For 11 films with (010) faces that contain selenium the calculated electron affinity, ionisation energy and minimum direct gap are given below. The calculations used PBEsol and were run in VASP.

```
crystal           crystal structure                    film  electron affinity (eV)  ionisation energy (eV)  minimum direct gap (eV)
Hg5Te4Se(010)                    Cm                   4.6 Å                     3.8                   5.084                      1.3
Ag2Se(010)                     Cmcm                  15.5 Å                     4.5                   5.144                      0.6
ZnCdSe2(010)                     Cm                   6.2 Å                     3.9                   5.822                      1.9
CuAgSnSe3(010)                   Cm                   6.2 Å                     4.9                   5.063                      0.2
AlAgSeS(010)                     Cc                   4.1 Å                     3.6                   6.137                      2.8
OsSbSe(010)                  P2_1/c                  12.6 Å                     4.6                   4.780                      0.4
SnPb2TeSe2(010)                Imm2                   6.2 Å                     3.3                   4.222                      0.9
Ga2HgSe2(010)                     –  9 Å, Se at the surface                     4.2                   5.003                      0.8
GaCuTeSe(010)                    Cc                   4.1 Å                     3.8                   5.334                      1.6
Ba2Bi2Se3O2(010)               C2/m                   8.3 Å                     3.0                   4.437                      1.5
Ge2SeS(010)                      Cm                   9.6 Å                     4.1                   4.699                      0.8
```

The largest electron affinity in the table belongs to CuAgSnSe3(010) (4.9 eV), the smallest to Ba2Bi2Se3O2(010) (3.0 eV). On the whole, the electron affinity falls as the minimum direct gap rises: where the minimum direct gap is larger, the electron affinity is mostly smaller. For ZnCdSe2(010) and SnPb2TeSe2(010) the order is different: ZnCdSe2(010) has the larger minimum direct gap (1.9 eV versus 0.9 eV), while its electron affinity (3.9 eV) is larger than that of SnPb2TeSe2(010) (3.3 eV). Comparing AlAgSeS(010) with Ba2Bi2Se3O2(010) gives one more exception. The electron affinity of AlAgSeS(010) is larger than that of Ba2Bi2Se3O2(010) (3.6 eV and 3.0 eV), even though AlAgSeS(010) has the larger minimum direct gap (2.8 eV and 1.5 eV).